# A table of basal-plane product of resistivity and mean free path and volume per atom for crystals of four elements

Using PBEsol in VASP, we calculated the basal-plane product of resistivity and mean free path and volume per atom of 8 crystals of four elements, and the results are listed below.

\begin{tabular}{lrrr}
\hline
crystal & structure & basal-plane product of resistivity and mean free path (×10⁻¹⁶ Ω m²) & volume per atom (Å³) \\
\hline
GaAuPdSb & P3m1 & 11.664 & 19.43 \\
Al3NiPtRh & P3m1 & 8.854 & 13.16 \\
Ta2NbVC2 & P3m1 & 31.096 & 12.97 \\
HfTaVC2 & R3m & 19.392 & 12.24 \\
ZrVWC2 & R3m & 15.071 & 12.00 \\
HfTiCO & R3m & 8.438 & 10.91 \\
Nb2WCN2 & P3m1 & 28.922 & 10.57 \\
NbVCN & R3m & 7.752 & 9.78 \\
\hline
\end{tabular}

At the top end of the basal-plane product of resistivity and mean free path range sits Ta2NbVC2 with 31.096 ×10⁻¹⁶ Ω m², and at the bottom end sits NbVCN with 7.752 ×10⁻¹⁶ Ω m². For these crystals, basal-plane product of resistivity and mean free path and volume per atom do not follow each other in any clear way. The 3 crystals that contain niobium have a mean basal-plane product of resistivity and mean free path of 22.590 ×10⁻¹⁶ Ω m². The rest average 12.684 ×10⁻¹⁶ Ω m².